# Calculated defect formation energy and density of states near the Fermi level for point defects in crystals that contain titanium

The table lists the defect formation energy and density of states near the Fermi level of 14 point defects in crystals that contain titanium, calculated with PBE in VASP.

```
crystal     crystal structure                                      defect  defect formation energy (eV)  DOS within 0.4 eV of the Fermi level (states/eV per atom)
Ti2O                CdI2 type                 O vacancy, cell of 26 atoms                           5.3                                                      0.535
TiTa2Nb2C5                 Cm  Nb vacancy (site 2 of 2), cell of 29 atoms                           4.6                                                      0.279
Ti                        hcp           Ti interstitial, cell of 37 atoms                           2.8                                                      1.240
Ti2HgC2                  P4mm          C-on-Hg antisite, cell of 40 atoms                           2.7                                                      0.357
HfTi4N5                  C2/m  Ti vacancy (site 1 of 2), cell of 29 atoms                           2.6                                                      0.315
TiAl                   P4/mmm                Ti vacancy, cell of 31 atoms                           2.0                                                      0.916
Ti2SiGe                  Pmmm                Si vacancy, cell of 31 atoms                           1.8                                                      0.743
TiSi                     Cmmm                Si vacancy, cell of 31 atoms                           0.9                                                      0.702
TiTaSi2                  R-3m         Ta-on-Ti antisite, cell of 28 atoms                           0.9                                                      0.584
TiW7                     P2/m          W-on-Ti antisite, cell of 32 atoms                           0.2                                                      0.452
TiAl4                    Immm            H interstitial, cell of 36 atoms                           0.0                                                      0.625
TiNbAl6                  Cmmm         Nb-on-Ti antisite, cell of 48 atoms                          −0.1                                                      0.310
ZrTiSi2Ge2               F222         Zr-on-Ti antisite, cell of 36 atoms                          −0.3                                                      0.362
TiNbSi4                  Amm2         Ti-on-Nb antisite, cell of 30 atoms                          −0.5                                                      0.394
```

Knowing the density of states near the Fermi level of a crystal in this table says little about its defect formation energy. The Ti vacancy in HfTi4N5 and the Nb-on-Ti antisite in TiNbAl6 have nearly the same density of states near the Fermi level (0.315 states/eV per atom and 0.310 states/eV per atom) but clearly different defect formation energy: 2.6 eV against −0.1 eV.

Only neutral defects are considered, and atoms are exchanged with the pure elements in computing their energies.